Calculated elastic constant C11, density, Young's modulus and transverse speed of sound of crystals that contain calcium

Table contents: elastic constant C11, density, Young's modulus and transverse speed of sound of 7 crystals that contain calcium, from PET-OMat-S calculations performed with UPET.

```
crystal      structure  C11 (GPa)  density (g/cm³)  Young's modulus (GPa)  transverse speed of sound (km/s)
CaTl         CsCl type      30.71             6.82                     28                             1.231
CaMg2Bi2         P-3m1      64.62             5.45                     51                             1.929
CaNi2      cubic Laves     137.99             5.67                    111                             2.740
Ca3GeAs          Pm-3m      80.56             2.66                     50                             2.741
CaRh2O6          P-31m     200.97             4.86                    109                             2.942
Ca6BiSbN2        Fm-3m     115.97             4.24                    111                             3.357
CaCuO2          P4/mmm     284.02             4.69                    163                             3.683
```

CaCuO2 has the highest Young's modulus in the table (163 GPa), and CaTl has the lowest Young's modulus (28 GPa). In most cases the Young's modulus is higher where the elastic constant C11 is higher. Compared with Ca6BiSbN2, CaRh2O6 has a higher elastic constant C11 (200.97 GPa against 115.97 GPa), while its Young's modulus is lower (109 GPa against 111 GPa).